The table below lists the surface energy, mean nearest-neighbour distance and work function of 18 films with (10-10) faces. All values were calculated with PBE in VASP.

```
crystal         crystal structure    film  surface energy (J/m²)  mean nearest-neighbour distance (Å)  work function (eV)
Pt(10-10)                     hcp   9.6 Å                  1.080                                 2.74               5.521
InP(10-10)              NiAs type  13.4 Å                  0.566                                 2.76               5.279
ZnGeN2(10-10)                R-3m   4.3 Å                  1.132                                 1.90               5.125
CoPt(10-10)                  R-3m   5.5 Å                  1.889                                 2.51               5.017
Ni(10-10)                     hcp  17.2 Å                  1.936                                 2.46               4.913
Ru(10-10)                     hcp   4.7 Å                  2.811                                 2.60               4.904
Co(10-10)                     hcp  10.8 Å                  2.270                                 2.45               4.711
ZnCo(10-10)             NiAs type   6.8 Å                  1.126                                 2.45               4.476
HfSi(10-10)             NiAs type   6.5 Å                  1.351                                 2.66               4.475
CrTe(10-10)             NiAs type  10.7 Å                  0.417                                 2.83               4.469
ZrTaC2(10-10)                R-3m   4.7 Å                  3.697                                 2.10               4.189
In3Ni2(10-10)               P-3m1   3.8 Å                  1.102                                 2.51               4.125
AuPdSn2(10-10)              P-3m1   7.3 Å                  0.690                                 2.73               4.078
TaSiC2(10-10)              P6_3mc  11.1 Å                  1.515                                 1.93               4.023
Hf3CN2(10-10)               P-3m1  11.2 Å                  2.647                                 2.17               3.760
YSc2N3(10-10)               P-3m1  11.4 Å                  2.832                                 2.15               3.618
Lu(10-10)                     hcp  12.2 Å                  1.065                                 3.35               3.465
Ti2CN(10-10)                P-3m1   7.8 Å                  2.371                                 2.08               2.975
```

The largest mean nearest-neighbour distance is found for Lu(10-10) and the smallest for ZnGeN2(10-10), with values of 3.35 Å and 1.90 Å. Crystals with a higher surface energy mostly have a smaller mean nearest-neighbour distance, although this is a tendency and not a strict rule. An exception is Ru(10-10): its surface energy is higher than that of ZnGeN2(10-10) (2.811 J/m² against 1.132 J/m²), yet its mean nearest-neighbour distance is larger (2.60 Å against 1.90 Å). With 1.080 J/m² and 1.065 J/m², Pt(10-10) and Lu(10-10) are very close in surface energy. Their mean nearest-neighbour distance, however, is 2.74 Å for Pt(10-10) and 3.35 Å for Lu(10-10).